GPAW calculations at the PBEsol+D3(BJ) level supplied the formation energy and lattice parameter a of the 10 crystals of space group Pmm2 collected here. Unlike the other columns, the mean atomic mass comes straight from the formula rather than from the calculations.

```
crystal,formation energy (eV/atom),a (Å),mean atomic mass (u)
GaInSbAs,-0.082,4.241,95
Ga3SbAsP,-0.186,4.038,73
Al4SbAs2P,-0.294,4.029,51
SrPbAsI,-0.653,4.251,124
SrPbAsBr,-0.765,4.208,112
KGaTeO,-1.039,3.169,63
Al2Se2BrCl,-1.107,3.496,55
K2Ga2TeSO2,-1.149,3.292,51
SrCaAsI,-1.180,4.785,82
KGaSO,-1.315,3.281,39
```

Where the lattice parameter a is larger, the mean atomic mass is usually higher too. One pair that goes against it is Al4SbAs2P and KGaTeO. Although Al4SbAs2P has the larger lattice parameter a, 4.029 Å compared with 3.169 Å, its mean atomic mass of 51 u is lower than the 63 u of KGaTeO. Those that contain arsenic, 6 in all, reach a mean lattice parameter a of 4.259 Å, while the remaining crystals average 3.309 Å.